# Calculated distance to the site's neighbours and maximum atomic spin moment for point defects in crystals that contain tungsten

We ran r2SCAN calculations in the unnamed plane-wave code for 9 point defects in crystals that contain tungsten. The table shows the resulting distance to the site's neighbours and maximum atomic spin moment.

```
crystal,crystal structure,defect,mean distance to neighbours (Å),max. spin moment of an atom (μB)
W,bcc,"Gd-doped, cell of 32 atoms",2.82,7.1
Ti3Al8W,Amm2,"Mn-doped, cell of 36 atoms",2.79,3.3
WSi2,I4/mmm,"Mn-doped, cell of 27 atoms",2.63,3.7
Co3W,P6_3/mmc,"Ti-doped, cell of 24 atoms",2.54,0.7
VWN2,Imm2,"Mn-doped, cell of 32 atoms",2.20,3.5
GaCuW2O8,P2,12.5% N,1.91,0.6
WO3,P4/ncc,"Pt-doped, cell of 32 atoms",1.90,0.8
ZnWO4,P2/c,"N-doped, cell of 24 atoms",1.89,0.6
CaWO4,I4_1/a,"Ta-doped, cell of 24 atoms",1.87,0.2
```

Crystals with a larger distance to the site's neighbours tend to have a larger maximum atomic spin moment as well. Not all crystals follow it. Mn-doped Ti3Al8W has a larger distance to the site's neighbours than Mn-doped WSi2, 2.79 Å versus 2.63 Å. Its maximum atomic spin moment, however, is smaller: 3.3 μB versus 3.7 μB.

Split the table into two groups. The 4 crystals that contain oxygen have a mean maximum atomic spin moment of 0.6 μB. The rest have a mean of 3.7 μB. The maximum atomic spin moment spans from 0.2 μB for Ta-doped CaWO4 to 7.1 μB for Gd-doped W.